We calculated the Young's modulus, Poisson's ratio and density of states near the Fermi level of 10 crystals that contain tungsten with PBEsol, using the unnamed code. The results are collected in the table. Calculations of this kind do not show whether all of these crystals can be made, and some of them exist only on paper.

| crystal | Young's modulus (GPa) | Poisson's ratio | DOS within 0.2 eV of the Fermi level (states/eV per atom) |
|---|---|---|---|
| Ti2CuW (P4/mmm) | 160 | 0.34 | 0.96 |
| WO (Pm-3m) | 320 | 0.34 | 0.78 |
| TaWSi2C4 (P3m1) | 237 | 0.32 | 0.41 |
| W5Mo3 (R32) | 334 | 0.31 | 0.47 |
| Ta3Al2W3 (R32) | 265 | 0.30 | 0.84 |
| WMo8 (I4/mmm) | 341 | 0.30 | 0.61 |
| VW3CN3 (P3m1) | 547 | 0.26 | 0.41 |
| Ti2WSi2 (P4/mbm) | 311 | 0.23 | 0.40 |
| TiVWSi6 (P2) | 365 | 0.18 | 0.41 |
| W2MoSi4Ge2 (Fmm2) | 425 | 0.17 | 0.12 |

Of the crystals in the table, VW3CN3 has the highest Young's modulus (547 GPa) and Ti2CuW the lowest (160 GPa). If one sorts the crystals by Poisson's ratio, the Young's modulus mostly moves the other way: a higher Poisson's ratio tends to come with a lower Young's modulus. Compare WMo8 with Ti2WSi2. The Poisson's ratio of WMo8 is higher (0.30 against 0.23), while its Young's modulus is higher (341 GPa against 311 GPa), contrary to the tendency.